### Calculated density and lattice parameter a for crystals of space group R3m that contain tellurium

We calculated the density and lattice parameter a of 13 crystals of space group R3m that contain tellurium with rev-vdW-DF2, using CP2K, and the results are collected in the table.

```
crystal      density (g/cm³)   a (Å)
GaGe2BiTe5               6.4  4.2295
ReTeS                    9.1  3.3049
GaGeSbTe4                6.2  4.1693
InSb3Te3Se3              6.0  4.2464
GeSb2Te2Se2              5.9  4.2053
AlGaTeSe2                5.3  3.7930
LiGaTe2                  4.6  4.4140
Zn2SnSb2Te6              5.7  4.3801
SnPb2Sb2Te6              6.6  4.4852
GeSb2Te4                 6.1  4.3328
GaBiTeSe2                6.7  4.1039
Al2TeSe2                 4.7  3.7944
GeSnTe2                  6.0  4.3933
```

Between the lattice parameter a and the density there is no clear relation in this table.